Surface energy and mean nearest-neighbour distance of films that contain indium, calculated values

Below are 11 films that contain indium with their surface energy and mean nearest-neighbour distance. The values were calculated with MACE-MPA-0, using MACE.

| crystal | crystal structure | film | surface energy (J/m²) | mean nearest-neighbour distance (Å) |
|---|---|---|---|---|
| InAlN2(110) | I-42d | 4.9 Å | 1.8 | 1.8980 |
| ScAl2InN4(110) | Imma | 10.8 Å | 0.8 | 2.0835 |
| In2O3(010) | Pbcn | 5.6 Å | 1.2 | 2.1119 |
| Y2ScInN4(010) | Cm | 5.1 Å | 2.0 | 2.2091 |
| Al3InAs4(010) | Cm | 10.2 Å | 0.6 | 2.4755 |
| Al3In2As5(11-20) | R3m | 8.3 Å | 0.5 | 2.5098 |
| LiInSe2(110) | I-42d | 6.3 Å | 0.4 | 2.5258 |
| AlInSbAs(11-20) | P3m1 | 13.0 Å | 0.4 | 2.5655 |
| InAs(110) | zinc blende | 10.8 Å | 0.5 | 2.6535 |
| InP(001) | rock salt | 11.1 Å | 0.2 | 2.7183 |
| GaIn4Sb5(11-20) | R3m | 7.0 Å | 0.4 | 2.7843 |

- The surface energy is highest for Y2ScInN4(010) (2.0 J/m²) and lowest for InP(001) (0.2 J/m²).
- In most cases, the crystal with the higher surface energy has the smaller mean nearest-neighbour distance.
- An exception is Y2ScInN4(010): its surface energy is higher than that of ScAl2InN4(110) (2.0 J/m² against 0.8 J/m²), yet its mean nearest-neighbour distance is larger (2.2091 Å against 2.0835 Å).
- For the 3 crystals that contain nitrogen, the surface energy averages 1.5 J/m². The remaining crystals average 0.5 J/m².